On the maximum atomic spin moments of crystals that contain sulfur

Using VASP 6.6.1 with r2SCAN+rVV10, the maximum atomic spin moments were computed for 9 crystals that contain sulfur. The table below summarises the results. Prior to these calculations, PBEsol had been used to relax the crystal structures. The mean atomic mass given in the table was not a result of the calculations but followed from the chemical formula.

```
crystal    structure  max. spin moment of an atom (μB)  mean atomic mass (u)
Mn2TeS            Cm                               4.1                    67
Ba3Fe2SO5     P4/mmm                               3.9                    58
Eu2TeS        P4/mmm                               6.5                   116
SmS        rock salt                               5.4                    91
NaCrS2          R-3m                               3.0                    35
EuPbS2          R-3m                               6.5                   106
Fe3S4           C2/m                               1.1                    42
Cr2HgS4       spinel                               3.0                    62
Li2FeP2S6       P312                               3.5                    29
```

For the 3 crystals in the table that contain iron, the maximum atomic spin moment averaged 2.8 μB. The remaining crystals averaged 4.8 μB. On the whole, where the maximum atomic spin moment was larger, the mean atomic mass was higher too. Compared with Fe3S4, Li2FeP2S6 had a larger maximum atomic spin moment, 3.5 μB against 1.1 μB, and yet a lower mean atomic mass, 29 u against 42 u, contrary to the tendency.